Crystals that contain lithium: Poisson's ratio, bulk modulus and volume per atom

Here are 9 crystals that contain lithium, each with its Poisson's ratio, bulk modulus and volume per atom as calculated by PET-OMat-S. The calculations were run in UPET.

```
crystal,structure,Poisson's ratio,bulk modulus (GPa),volume per atom (Å³)
Li4Zr3Ti,I4mm,0.250,27.80,21.1
Li2Sc2Sn,P4/mbm,0.339,46.48,20.2
Li2InBS4,I-4,0.318,47.74,19.1
Li7Mo,Fm-3m,0.321,21.79,18.0
LiMgHgPd,F-43m,0.405,70.03,17.4
Li4NiHg2Sn,R3m,0.321,47.86,16.8
LiCrS2,C2/m,0.242,59.95,15.9
Li2Pt,P6/mmm,0.303,67.78,13.5
Li8NbO6,R-3,0.317,98.83,8.9
```

Crystals with a higher bulk modulus tend to have a smaller volume per atom. Compare Li2Sc2Sn and Li7Mo: the bulk modulus is higher for Li2Sc2Sn (46.48 GPa, against 21.79 GPa), while the volume per atom is larger (20.2 Å³, against 18.0 Å³).